# Films that contain sulfur: surface energy, electron affinity and minimum direct gap

Below are the surface energy, electron affinity and minimum direct gap of 7 films that contain sulfur. All values come from calculations with PBE in GPAW 26.7.0.

| crystal | crystal structure | film | surface energy (J/m²) | electron affinity (eV) | minimum direct gap (eV) |
|---|---|---|---|---|---|
| SiS2(110) | I-42d | 11.4 Å | 0.559 | 4.31 | 2.492 |
| Zn6Se5S(010) | Cm | 18.1 Å | 0.320 | 4.16 | 1.578 |
| Mg3Zn3Se5S(010) | Cm | 18.5 Å | 0.390 | 4.03 | 1.954 |
| WSBr(001) | F-43m | 10.1 Å | 0.251 | 3.89 | 0.686 |
| ZnS(10-10) | wurtzite | 16.7 Å | 0.386 | 3.88 | 2.144 |
| Zn4TeSe2S(11-20) | P3m1 | 10.2 Å | 0.193 | 3.80 | 1.586 |
| Zn4CdTe4S(100) | Imm2 | 6.5 Å | 0.346 | 3.59 | 1.810 |

Among these crystals, SiS2(110) has the largest minimum direct gap, at 2.492 eV, while WSBr(001) has the smallest, at 0.686 eV. Taken over the whole table, a higher surface energy is mostly found together with a larger minimum direct gap. The tendency does not hold for ZnS(10-10) and Mg3Zn3Se5S(010). Of the two, ZnS(10-10) has the larger minimum direct gap (2.144 eV against 1.954 eV), while its surface energy is lower: 0.386 J/m² against 0.390 J/m².